Listed here are 10 crystals that contain magnesium with their minimum direct gaps, calculated with PBEsol in VASP. The column for mean atomic mass is derived from the formula alone.

| crystal | minimum direct gap (eV) | mean atomic mass (u) |
|---|---|---|
| LiMg6GaO8 (P4/mmm) | 3.09 | 21.91 |
| Mg5Zn2O7 (Immm) | 2.72 | 26.02 |
| Rb2MgZnF6 (P4/mmm) | 5.80 | 37.46 |
| Sr2MgWO6 (Fm-3m) | 2.92 | 47.94 |
| Mg2TeS (R-3m) | 0.96 | 52.07 |
| KMgSb (P6_3mc) | 0.58 | 61.72 |
| MgZnTeSe (P3m1) | 1.59 | 74.06 |
| MgCd3Se3S (R3m) | 0.83 | 78.81 |
| MgPb3S4 (R-3m) | 0.51 | 96.77 |
| Mg2Cd3Te5 (I-4m2) | 1.25 | 102.38 |

The minimum direct gap ranges from 0.51 eV for MgPb3S4 to 5.80 eV for Rb2MgZnF6. Crystals with a larger minimum direct gap mostly have a lower mean atomic mass. The tendency does not hold for Mg2Cd3Te5 and KMgSb. Although the minimum direct gap of Mg2Cd3Te5 is larger (1.25 eV against 0.58 eV), its mean atomic mass is higher (102.38 u against 61.72 u). MgZnTeSe and Mg2TeS are also an exception. MgZnTeSe has the larger minimum direct gap (1.59 eV against 0.96 eV), yet its mean atomic mass is higher (74.06 u against 52.07 u). The mean minimum direct gap is 3.37 eV over the 3 crystals that contain zinc and 1.45 eV over the remaining ones.